# Gap between filled and empty levels and change in volume per atom in a set of antimony-doped crystals that contain bismuth

The gap between filled and empty levels and change in volume per atom shown here for 12 antimony-doped crystals that contain bismuth were obtained by calculation, with r2SCAN as the method and VASP as the program.

```
crystal,crystal structure,defect,gap between filled and empty levels (eV),change in volume (%)
Ba2TaBiO6,R-3,"Sb-doped, cell of 40 atoms",2.750,0.14
Bi2TeO2,I4/mmm,"Sb-doped, cell of 25 atoms",0.000,0.75
BaMg2Bi2,P-3m1,"Sb-doped, cell of 30 atoms",1.093,-0.42
Cs2AgBiBr6,Fm-3m,"Sb-doped, cell of 40 atoms",1.327,-0.67
Si3Bi2O9,P6_3/m,"Sb-doped, cell of 28 atoms",4.347,-0.55
YScPt2Bi2,P-4m2,"Sb-doped, cell of 24 atoms",0.000,-0.77
CaBi2O4,Imma,"Sb-doped, cell of 28 atoms",2.046,-0.48
YPtBi,half-Heusler,"Sb-doped, cell of 24 atoms",0.000,-0.67
Na3BiSe4,I-43m,"Sb-doped, cell of 32 atoms",0.445,-0.29
Sr2ZnBiP,P2_1/m,"Sb-doped, cell of 30 atoms",0.633,-0.49
GeBi2O5,Cmc2_1,"Sb-doped, cell of 32 atoms",0.695,3.09
CaMg2Bi2,P-3m1,"Sb-doped, cell of 30 atoms",1.115,-0.45
```

The mean gap between filled and empty levels is 1.968 eV for the 5 crystals that contain oxygen and 0.659 eV for all the others. We see no systematic link between the gap between filled and empty levels and the change in volume per atom among these crystals.